The following data cover 12 crystals that contain oxygen. For each, the table gives the formation energy, density, band gap and mean nearest-neighbour distance, calculated with PBEsol in VASP.

| crystal | formation energy (eV/atom) | density (g/cm³) | band gap (eV) | mean nearest-neighbour distance (Å) |
|---|---|---|---|---|
| LiAuO (Cmme) | −0.937 | 8.426 | 1.1 | 1.892 |
| ScTa2AlO8 (P2) | −3.138 | 7.179 | 3.5 | 1.929 |
| Sn3O (P312) | −0.437 | 6.925 | 0.0 | 2.490 |
| AlIn3O6 (R32) | −1.989 | 6.666 | 1.7 | 2.013 |
| TiSn3O6 (P4/mmm) | −1.829 | 6.566 | 1.2 | 2.120 |
| ZrNbO4 (P2_1/m) | −2.985 | 6.406 | 0.0 | 2.045 |
| ZrHfGe2O6 (P4mm) | −2.378 | 6.226 | 1.4 | 2.044 |
| Cd4SO3 (P-43m) | −0.875 | 6.070 | 0.0 | 2.249 |
| Y2Cu3BiO6 (C2/m) | −1.935 | 5.953 | 2.3 | 1.931 |
| MgTi4CoO8 (F-43m) | −2.684 | 4.521 | 0.0 | 1.965 |
| ZnSiO3 (R-3c) | −1.988 | 4.431 | 2.4 | 1.696 |
| KGaTeO (Pmm2) | −1.047 | 4.144 | 0.0 | 2.312 |

As a rule, crystals with a larger mean nearest-neighbour distance have a smaller band gap, though the tendency is not strict. One exception is TiSn3O6. Its mean nearest-neighbour distance is larger than that of MgTi4CoO8 (2.120 Å against 1.965 Å), yet its band gap is larger (1.2 eV against 0.0 eV). Of the crystals listed, Sn3O has the largest mean nearest-neighbour distance, at 2.490 Å, and ZnSiO3 has the smallest mean nearest-neighbour distance, at 1.696 Å.